**Computed lattice parameter c, mean nearest-neighbour distance and density for crystals of space group Pmma**

The 11 crystals of space group Pmma in the table were treated with rev-vdW-DF2 in Quantum ESPRESSO, and their lattice parameter c, mean nearest-neighbour distance and density are given as calculated.

| crystal | c (Å) | mean nearest-neighbour distance (Å) | density (g/cm³) |
|---|---|---|---|
| WMoTe4 | 6.1494 | 2.740 | 8.531 |
| WMoSe4 | 5.7212 | 2.539 | 8.004 |
| WMoS4 | 5.4921 | 2.412 | 6.288 |
| NbWS4 | 5.6474 | 2.429 | 5.998 |
| BSbN2 | 5.8924 | 1.618 | 5.176 |
| ZnSnO2 | 4.7438 | 2.070 | 4.941 |
| ZnGeO2 | 4.3024 | 2.029 | 4.552 |
| InAlN2 | 5.9072 | 1.869 | 4.155 |
| GaAlN2 | 5.5142 | 1.816 | 3.361 |
| AlPN2 | 4.9654 | 1.747 | 3.017 |
| AlBN2 | 5.0195 | 1.543 | 2.328 |

Crystals with a higher density tend to have a larger mean nearest-neighbour distance as well. The trend does not hold for BSbN2 relative to InAlN2. The density is higher for BSbN2 (5.176 g/cm³) than for InAlN2 (4.155 g/cm³), while the mean nearest-neighbour distance is smaller for BSbN2 (1.618 Å) than for InAlN2 (1.869 Å).